The table lists the maximum gap near the Fermi level, substitution energy and change in volume per atom of 8 tantalum-doped crystals, calculated with PBE in Quantum ESPRESSO.

```json
[
  {"crystal": "WMoO6", "crystal structure": "P4/nmm", "defect": "Ta-doped, cell of 32 atoms", "max. gap near the Fermi level (eV)": 0.275, "substitution energy (eV)": -1.399, "change in volume (%)": 0.6},
  {"crystal": "GeSn3O8", "crystal structure": "Immm", "defect": "Ta-doped, cell of 24 atoms", "max. gap near the Fermi level (eV)": 0.774, "substitution energy (eV)": -3.449, "change in volume (%)": 1.1},
  {"crystal": "WO3", "crystal structure": "P4/nmm", "defect": "Ta-doped, cell of 32 atoms", "max. gap near the Fermi level (eV)": 0.942, "substitution energy (eV)": -0.625, "change in volume (%)": 0.7},
  {"crystal": "BaTiO3", "crystal structure": "R3m", "defect": "Ta-doped, cell of 35 atoms", "max. gap near the Fermi level (eV)": 2.090, "substitution energy (eV)": 0.649, "change in volume (%)": -1.4},
  {"crystal": "NbBiO4", "crystal structure": "P2/c", "defect": "Ta-doped, cell of 24 atoms", "max. gap near the Fermi level (eV)": 2.330, "substitution energy (eV)": -0.567, "change in volume (%)": 0.4},
  {"crystal": "Ba3SrNb2O9", "crystal structure": "P-3m1", "defect": "Ta-doped, cell of 30 atoms", "max. gap near the Fermi level (eV)": 3.038, "substitution energy (eV)": -0.607, "change in volume (%)": -0.2},
  {"crystal": "Hf3TiO8", "crystal structure": "I-42m", "defect": "Ta-doped, cell of 24 atoms", "max. gap near the Fermi level (eV)": 3.183, "substitution energy (eV)": 3.407, "change in volume (%)": -1.0},
  {"crystal": "Zr3HfO8", "crystal structure": "Amm2", "defect": "Ta-doped, cell of 24 atoms", "max. gap near the Fermi level (eV)": 3.864, "substitution energy (eV)": 3.373, "change in volume (%)": -0.7}
]
```

The maximum gap near the Fermi level ranges from 0.275 eV for Ta-doped WMoO6 to 3.864 eV for Ta-doped Zr3HfO8. Where the maximum gap near the Fermi level is larger, the substitution energy is mostly higher too. An exception is Ta-doped Ba3SrNb2O9. With a larger maximum gap near the Fermi level than Ta-doped BaTiO3 (3.038 eV and 2.090 eV), it has the lower substitution energy (-0.607 eV and 0.649 eV). Only neutral defects are considered. The pure elements serve as the reservoir for exchanged atoms.